**Values of transverse speed of sound and elastic constant C44 for crystals of two elements**

Here 12 crystals of two elements are listed with transverse speed of sound and elastic constant C44. These values were calculated in VASP 6.6.1 with r2SCAN. No calculation enters the mean atomic mass. It is fixed by the composition.

```
crystal               mean atomic mass (u)  transverse speed of sound (km/s)  C44 (GPa)
SnBi (rock salt)                    163.84                              1.72         15
ScRu (CsCl type)                     73.01                              2.77         45
GaF3 (R-3c)                          31.68                              3.39         76
VRu (CsCl type)                      76.01                              3.05        103
HfC (rock salt)                      95.25                              3.96        191
AgI (rock salt)                     117.39                              1.32         11
GeO2 (P4_2/mnm)                      34.88                              4.95        161
Sr2Si (antifluorite)                 67.78                              2.54         15
TiPd3 (Cu3Au type)                   91.78                              3.00        118
GaIr (CsCl type)                    130.97                              1.94         66
MnGa2 (P4/mmm)                       64.79                              2.96         55
Ni3Au (Cu3Au type)                   93.26                              2.38         96
```

The transverse speed of sound ranges from 1.32 km/s for AgI to 4.95 km/s for GeO2. In most pairs of crystals, the one with the higher elastic constant C44 also has the higher transverse speed of sound. Compare Ni3Au with MnGa2. The elastic constant C44 of Ni3Au is higher: 96 GPa against 55 GPa. The transverse speed of sound of Ni3Au is lower: 2.38 km/s against 2.96 km/s.